**The band gap and ionisation energy of films that contain sulfur from calculations**

For 8 films that contain sulfur, we compute the band gap and ionisation energy with PW91, using PySCF 2.15.1, and collect the results in the table below. Before these calculations, we relax the crystal structures with PBEsol.

```json
[
  {"crystal": "AlAgS2(110)", "crystal structure": "I-42d", "film": "9.9 Å", "band gap (eV)": 2.1, "ionisation energy (eV)": 6.1},
  {"crystal": "CdS(110)", "crystal structure": "zinc blende", "film": "12.4 Å", "band gap (eV)": 1.6, "ionisation energy (eV)": 6.0},
  {"crystal": "HgS(110)", "crystal structure": "zinc blende", "film": "12.5 Å", "band gap (eV)": 0.5, "ionisation energy (eV)": 5.4},
  {"crystal": "In2TeS(100)", "crystal structure": "Pmn2_1", "film": "8.4 Å", "band gap (eV)": 0.8, "ionisation energy (eV)": 5.3},
  {"crystal": "Ba3Pb2S5(110)", "crystal structure": "–", "film": "11 Å, Pb at the surface", "band gap (eV)": 0.6, "ionisation energy (eV)": 5.2},
  {"crystal": "SnS(110)", "crystal structure": "rock salt", "film": "12.2 Å", "band gap (eV)": 0.6, "ionisation energy (eV)": 4.4},
  {"crystal": "PbS(001)", "crystal structure": "rock salt", "film": "14.8 Å", "band gap (eV)": 0.8, "ionisation energy (eV)": 4.2},
  {"crystal": "BaS(110)", "crystal structure": "–", "film": "11 Å, Ba at the surface", "band gap (eV)": 1.6, "ionisation energy (eV)": 3.6}
]
```

We find no clear connection between the ionisation energy and the band gap of these crystals. The highest ionisation energy we find is that of AlAgS2(110), 6.1 eV, and the lowest ionisation energy is that of BaS(110), 3.6 eV.